# Calculated formation energy and mean nearest-neighbour distance of crystals of three elements

Listed: formation energy and mean nearest-neighbour distance of 10 crystals of three elements, computed with MACE-MPA-0 in MACE 0.3.16.

| crystal | formation energy (eV/atom) | mean nearest-neighbour distance (Å) |
|---|---|---|
| MnPd2Sb (Heusler) | -0.351 | 2.80 |
| Si4Sn5Pb7 (P3m1) | 0.292 | 2.75 |
| FePd6Pt (P4/mmm) | -0.075 | 2.73 |
| Ta2NbAl9 (Fmmm) | -0.373 | 2.67 |
| Ga2SbP (R-3m) | -0.023 | 2.65 |
| Zr3MoSi4 (Pm) | -0.743 | 2.56 |
| LaNbO4 (P-4m2) | -2.931 | 2.21 |
| Ga6P5N (Cm) | -0.210 | 2.13 |
| ZrHf3O8 (Immm) | -3.654 | 2.10 |
| LiTaO3 (P4/mbm) | -2.786 | 2.07 |

- Of all entries, Si4Sn5Pb7 has the highest formation energy (0.292 eV/atom) and ZrHf3O8 the lowest (-3.654 eV/atom).
- Where the formation energy is higher, the mean nearest-neighbour distance is usually larger as well.
- Against this trend, the mean nearest-neighbour distance of Ga2SbP (2.65 Å) is smaller than that of MnPd2Sb (2.80 Å), even though the formation energy of Ga2SbP (-0.023 eV/atom) is higher than that of MnPd2Sb (-0.351 eV/atom).
- A further exception is found for Ga6P5N and Ta2NbAl9: Ga6P5N has the higher formation energy (-0.210 eV/atom against -0.373 eV/atom), yet its mean nearest-neighbour distance is smaller than that of Ta2NbAl9 (2.13 Å against 2.67 Å).
- A mean formation energy of -3.124 eV/atom is found for the 3 crystals that contain oxygen, against -0.212 eV/atom for the rest.